Here, 10 crystals of space group Pmn2_1 are listed with their Poisson's ratio, band gap and shear modulus. Each value was computed with r2SCAN in the unnamed plane-wave code.

```
crystal	Poisson's ratio	band gap (eV)	shear modulus (GPa)
FeSbI	0.1850	0.6	56.3
FeAsI	0.1934	0.6	63.1
FePI	0.2027	0.7	65.0
GaAlN2	0.2492	3.5	123.0
HfTiNi2Sn2	0.2535	0.5	80.9
Al2AsP	0.2563	1.7	48.3
HfTiN	0.2573	0.0	116.7
VWC	0.2710	0.0	163.6
NbWC	0.2738	0.0	158.0
ZrTiN	0.2768	0.0	101.7
```

Crystals with a larger band gap tend to have a lower Poisson's ratio. This is a general trend and not a strict rule. Comparing GaAlN2 and FeSbI shows an exception. The band gap is larger for GaAlN2 (3.5 eV) than for FeSbI (0.6 eV). The Poisson's ratio, however, is higher for GaAlN2 (0.2492) than for FeSbI (0.1850).